## Computed surface energy, ionisation energy and minimum direct gap for a set of films with (10-10) faces that contain phosphorus

Each row of the table is one of 7 films with (10-10) faces that contain phosphorus, with its surface energy, ionisation energy and minimum direct gap as obtained from PBE calculations in GPAW 26.7.0.

| crystal | crystal structure | film | surface energy (J/m²) | ionisation energy (eV) | minimum direct gap (eV) |
|---|---|---|---|---|---|
| BP(10-10) | wurtzite | 13.8 Å | 1.46 | 5.0 | 1.5 |
| LiMgP(10-10) | P-62m | 17.0 Å | 0.86 | 3.8 | 0.9 |
| AlP(10-10) | wurtzite | 13.5 Å | 0.79 | 5.7 | 1.9 |
| NaSrP(10-10) | P-62m | 20.0 Å | 0.68 | 2.7 | 0.6 |
| Al6As5P(10-10) | P31m | 12.1 Å | 0.65 | 5.4 | 1.7 |
| InP(10-10) | wurtzite | 7.3 Å | 0.50 | 5.2 | 1.2 |
| B6As2PN3(10-10) | P31m | 13.4 Å | −1.10 | 4.2 | 0.5 |

As a general tendency, the ionisation energy and the minimum direct gap rise together: crystals whose ionisation energy is higher usually have a larger minimum direct gap. BP(10-10) and InP(10-10) are one counterexample. The ionisation energy of InP(10-10) (5.2 eV) is higher than that of BP(10-10) (5.0 eV), but the minimum direct gap of InP(10-10) (1.2 eV) is smaller than that of BP(10-10) (1.5 eV). Looking at the minimum direct gap column, AlP(10-10) comes out on top with 1.9 eV and B6As2PN3(10-10) at the bottom with 0.5 eV.